Calculated mean nearest-neighbour distance, work function and surface energy for films with (110) faces

The table below lists the mean nearest-neighbour distance, work function and surface energy of 16 films with (110) faces, all calculated with PBEsol in Quantum ESPRESSO.

```
crystal          crystal structure    film  mean nearest-neighbour distance (Å)  work function (eV)  surface energy (J/m²)
BaMnAu2(110)                P4/mmm   7.3 Å                                2.839                 2.6                  0.476
TaNbC2(110)                 P4/mmm   8.9 Å                                2.127                 3.6                  1.784
ScAg(110)                CsCl type   7.2 Å                                2.859                 3.6                  1.317
Zr5Te4(110)                   I4/m   7.6 Å                                2.886                 3.7                  0.579
Al4Ni3(110)                   C2/m   7.2 Å                                2.359                 4.2                  1.688
SnP(110)                      I4mm   8.1 Å                                2.624                 4.4                  0.612
Mn2PdPt(110)                  Pmmm   4.4 Å                                2.586                 4.6                  1.605
MnGaCo2(110)               Heusler   4.0 Å                                2.406                 4.6                  2.379
FeNiB(110)                    Fmmm   5.3 Å                                2.039                 4.6                  2.764
HfTiSi2Ge2(110)               F222   6.5 Å                                2.484                 4.6                  1.832
NbP(110)                    I4_1md   4.7 Å                                2.484                 4.7                  2.306
FeNi(110)                   P4/mmm   7.0 Å                                2.435                 4.7                  2.802
Si(110)                   I4_1/amd  16.9 Å                                2.455                 4.8                  1.363
MnCo(110)                CsCl type   4.0 Å                                2.343                 4.8                  2.803
FeSi2(110)                fluorite   5.7 Å                                2.274                 4.9                  1.769
AlRe2B2(110)                  Cmmm   8.8 Å                                2.081                 4.9                  3.105
```

In general, the mean nearest-neighbour distance goes down as the surface energy goes up, although not in every case. This does not hold for FeNi(110) and TaNbC2(110), though: the surface energy of FeNi(110) is higher (2.802 J/m² compared with 1.784 J/m²), yet its mean nearest-neighbour distance is larger than that of TaNbC2(110) (2.435 Å compared with 2.127 Å). Looking at the surface energy, the two ends are AlRe2B2(110) (3.105 J/m²) and BaMnAu2(110) (0.476 J/m²).